### Lattice parameter c, volume per atom and density, computed for crystals of space group P6_222

This table covers 6 crystals of space group P6_222. Their lattice parameter c, volume per atom and density were calculated with PW91 using VASP. Unlike the other columns, the mean atomic mass requires no calculation beyond the formula.

| crystal | mean atomic mass (u) | c (Å) | volume per atom (Å³) | density (g/cm³) |
|---|---|---|---|---|
| CrSi2 | 36.06 | 6.371 | 11.953 | 5.009 |
| TiSi2 | 34.68 | 6.597 | 14.266 | 4.037 |
| NbSi2 | 49.69 | 6.627 | 14.891 | 5.541 |
| VSi2 | 35.70 | 6.370 | 12.849 | 4.614 |
| TaGe2 | 108.74 | 6.820 | 16.580 | 10.890 |
| TaSi2 | 79.04 | 6.603 | 14.765 | 8.889 |

In this set the volume per atom is largest for TaGe2 (16.580 Å³) and smallest for CrSi2 (11.953 Å³). A larger volume per atom goes, on the whole, with a larger lattice parameter c. Compared with CrSi2, VSi2 has a larger volume per atom, 12.849 Å³ against 11.953 Å³. Even so, its lattice parameter c of 6.370 Å is smaller than that of CrSi2, 6.371 Å. Down one group of the periodic table, with only one element changed, the volume per atom does not change in one direction: VSi2 12.849 Å³, NbSi2 14.891 Å³, TaSi2 14.765 Å³.